# Table: bulk modulus and Fermi velocity for crystals that contain hafnium

For 9 crystals that contain hafnium, the table gives bulk modulus and Fermi velocity as calculated with PBEsol in Quantum ESPRESSO. Unlike the other columns, the mean atomic mass needs no calculation. The formula gives it.

| crystal | structure | bulk modulus (GPa) | mean Fermi velocity (×10⁵ m/s) | mean atomic mass (u) |
|---|---|---|---|---|
| HfAl3 | I4/mmm | 112.65 | 6.5 | 64.9 |
| ZrHfCN | P4/mmm | 262.61 | 8.6 | 73.9 |
| HfB | rock salt | 182.39 | 6.9 | 94.7 |
| HfMoC | P3m1 | 223.86 | 2.2 | 95.5 |
| HfWCN | P4/mmm | 320.19 | 6.5 | 97.1 |
| HfAlPd2 | Heusler | 174.60 | 4.7 | 104.6 |
| HfRu3 | Cu3Au type | 258.41 | 4.5 | 120.4 |
| HfPd | CsCl type | 168.45 | 5.7 | 142.5 |
| HfInAu2 | Heusler | 148.70 | 8.0 | 171.8 |

In this set, HfWCN has the highest bulk modulus: 320.19 GPa. HfAl3 lies at the other end, with 112.65 GPa. Look at the bulk modulus and mean atomic mass columns side by side. No clear trend appears in this set. Look at the 3 crystals that contain carbon. On average their bulk modulus is 268.89 GPa. For all the others it is 174.20 GPa. A similar bulk modulus does not mean a similar mean atomic mass. ZrHfCN and HfRu3 show this. The bulk modulus is 262.61 GPa against 258.41 GPa, but the mean atomic mass is 73.9 u against 120.4 u.